For this exercise we computed the transverse speed of sound and mean nearest-neighbour distance of 10 crystals of space group Imma with MACE-MPA-0, using MACE 0.3.16, and collected the results in the following table.

| crystal | transverse speed of sound (km/s) | mean nearest-neighbour distance (Å) |
|---|---|---|
| Sr3SiS | 1.6 | 2.962 |
| GeSnSe4 | 1.7 | 2.636 |
| YCoCu | 2.1 | 2.691 |
| HfVMn | 2.5 | 2.619 |
| ZrVMn | 2.6 | 2.601 |
| Sr3SiO | 2.8 | 2.667 |
| ScInCdO4 | 2.9 | 2.167 |
| TiVMn | 3.3 | 2.547 |
| ZnCdSb2O7 | 3.5 | 2.040 |
| ScAlO3 | 4.7 | 1.928 |

As for the transverse speed of sound, the two ends of the range are marked by ScAlO3 with 4.7 km/s and by Sr3SiS with 1.6 km/s. As a rule, though not without exceptions, the crystals whose transverse speed of sound is higher are those whose mean nearest-neighbour distance is smaller. You can see an exception in Sr3SiO and HfVMn: Sr3SiO has the higher transverse speed of sound of the two, 2.8 km/s compared with 2.5 km/s, and still its mean nearest-neighbour distance (2.667 Å) is larger than that of HfVMn (2.619 Å).